Calculated mean nearest-neighbour distance and effective hole mass of crystals that contain barium

This table covers 13 crystals that contain barium. The mean nearest-neighbour distance and effective hole mass shown for each were computed with PBEsol, and the runs were done in the unnamed code.

| crystal | structure | mean nearest-neighbour distance (Å) | hole mass (mₑ) |
|---|---|---|---|
| Ba2Nb2O7 | C2/m | 1.99 | 2.59 |
| BaTi2PbO6 | I4mm | 2.04 | 0.85 |
| Ba2GaIn3O8 | P3 | 2.07 | 0.88 |
| Ba2Ti3PbO9 | P-3m1 | 2.14 | 0.79 |
| BaAg2O2 | I4_1/amd | 2.15 | 0.56 |
| Ba3Hf2PbO9 | P4/mmm | 2.26 | 0.64 |
| BaCaW2S8 | I-4 | 2.34 | 1.42 |
| PaBa2LaO6 | Fm-3m | 2.38 | 0.81 |
| BaSr3O4 | Pm-3m | 2.62 | 0.84 |
| Ba8P4H2O | I4/mmm | 2.76 | 0.35 |
| BaP | P-6m2 | 2.80 | 0.75 |
| BaSe3 | P4/mbm | 2.83 | 0.56 |
| BaNa3Sr2P3 | Amm2 | 3.00 | 0.31 |

- Of all the crystals listed, BaNa3Sr2P3 has the largest mean nearest-neighbour distance (3.00 Å) and Ba2Nb2O7 the smallest (1.99 Å).
- In general, crystals with a larger effective hole mass have a smaller mean nearest-neighbour distance, although the relation is only approximate.
- Compare BaSr3O4 and BaAg2O2. The effective hole mass is larger for BaSr3O4 (0.84 mₑ against 0.56 mₑ), but the mean nearest-neighbour distance of BaSr3O4 is larger (2.62 Å against 2.15 Å), contrary to the trend.